### Results for point defects in crystals that contain yttrium: distance to the site's neighbours and change in volume per atom

This table holds distance to the site's neighbours and change in volume per atom of 8 point defects in crystals that contain yttrium, all worked out by calculation in MACE 0.3.16 with MACE-MPA-0.

```
crystal   crystal structure                      defect  mean distance to neighbours (Å)  change in volume (%)
Y3InC                 Pm-3m                       25% N                           2.4394                -0.990
LuY2ScO6               P3m1  Cl-doped, cell of 30 atoms                           2.8264                12.744
LaYAl2O6                R32  Bi-doped, cell of 40 atoms                           2.3622                 0.945
YP                rock salt                    12.5% Zr                           2.7399                -2.642
YSi2               I4_1/amd  Ge-doped, cell of 30 atoms                           2.4019                 0.695
YMn2O4                 C2/c                    12.5% Fe                           1.9632                -0.315
YIn3N4                Pm-3m   C-doped, cell of 32 atoms                           2.3749                 0.220
CsYCdSe3               Cmcm                      25% Al                           2.4374                -0.084
```

The smallest distance to the site's neighbours is that of YMn2O4 with 12.5% Fe, 1.9632 Å. The largest is that of Cl-doped LuY2ScO6, 2.8264 Å. The change in volume per atom and the distance to the site's neighbours show no obvious connection here.